# Results for point defects in crystals that contain carbon: outward shift of the neighbours and maximum shift of a host atom

Each row of the table is one of 13 point defects in crystals that contain carbon. The columns hold outward shift of the neighbours and maximum shift of a host atom, and these were computed in UPET with PET-OMat-S.

| crystal | crystal structure | defect | mean outward shift of neighbours (Å) | max. shift of a host atom (Å) |
|---|---|---|---|---|
| Nb6C5N | P-31m | N-on-C antisite (site 3 of 3), cell of 36 atoms | 0.01 | 0.019 |
| Si3GeC2 | Cmc2_1 | Ge vacancy, cell of 23 atoms | -0.22 | 0.378 |
| TaWC | P3m1 | Ta-on-W antisite, cell of 27 atoms | 0.00 | 0.019 |
| Ta2CN | P3m1 | C vacancy, cell of 35 atoms | -0.22 | 0.367 |
| Ti2Ta2C3 | R3m | C vacancy (site 3 of 3), cell of 27 atoms | 0.02 | 0.136 |
| ZrHfCN | R3m | N-on-C antisite, cell of 28 atoms | 0.01 | 0.016 |
| Ti3WC4 | R-3m | W-on-Ti antisite (site 2 of 2), cell of 32 atoms | -0.01 | 0.016 |
| Hf2Ti2CN3 | R-3m | C vacancy, cell of 31 atoms | 0.04 | 0.048 |
| Si2GeC | P3m1 | Ge vacancy (site 2 of 3), cell of 35 atoms | -0.39 | 0.460 |
| TaSi3C4 | P3m1 | Ta vacancy, cell of 31 atoms | 0.06 | 0.209 |
| Ta6CN2 | P312 | Ta vacancy, cell of 26 atoms | 0.02 | 0.119 |
| TaNbC2 | P-6m2 | Nb vacancy, cell of 35 atoms | 0.05 | 0.087 |
| TiTaC2 | R-3m | Ta-on-Ti antisite, cell of 28 atoms | 0.01 | 0.021 |

Knowing the maximum shift of a host atom of a crystal here tells us little about its outward shift of the neighbours. The two are not clearly related. For the maximum shift of a host atom, a mean of 0.349 Å holds for the 3 crystals that contain silicon, and a mean of 0.085 Å for the others.